Crystals of space group P3m1: calculated density, lattice parameter a and formation energy

Calculations with BLYP+D3 in SIESTA supplied the density, lattice parameter a and formation energy shown here for 12 crystals of space group P3m1. Mean atomic mass is not a calculated result but follows from the chemical formula.

```
crystal   density (g/cm³)   a (Å)  mean atomic mass (u)  formation energy (eV/atom)
Al2InBi3            6.117  4.6695                   133                     -0.1493
GaInSb2             5.236  4.5587                   107                     -0.2201
GaInN2              6.220  3.4143                    53                     -0.3446
Al2InSb3            4.521  4.5216                    89                     -0.3522
GaInAs2             5.120  4.2260                    84                     -0.3697
GaInP2              4.216  4.0713                    62                     -0.3792
Al3Sb2As            3.879  4.3032                    67                     -0.5031
MgHg5S6             6.542  4.1786                   102                     -0.6038
MgCd5S6             4.264  4.1532                    65                     -1.0474
MgZn5S6             3.659  3.8642                    45                     -1.1612
Ca2I3Br             3.847  4.4679                    90                     -2.2893
Sr2I3Br             4.042  4.8062                   106                     -2.3821
```

Among all entries, Sr2I3Br shows the largest lattice parameter a (4.8062 Å) and GaInN2 the smallest (3.4143 Å). In general, a higher mean atomic mass goes with a larger lattice parameter a in this table. Consider MgHg5S6 and Al2InSb3. Although the mean atomic mass of MgHg5S6 is higher (102 u against 89 u), its lattice parameter a is smaller: 4.1786 Å against 4.5216 Å.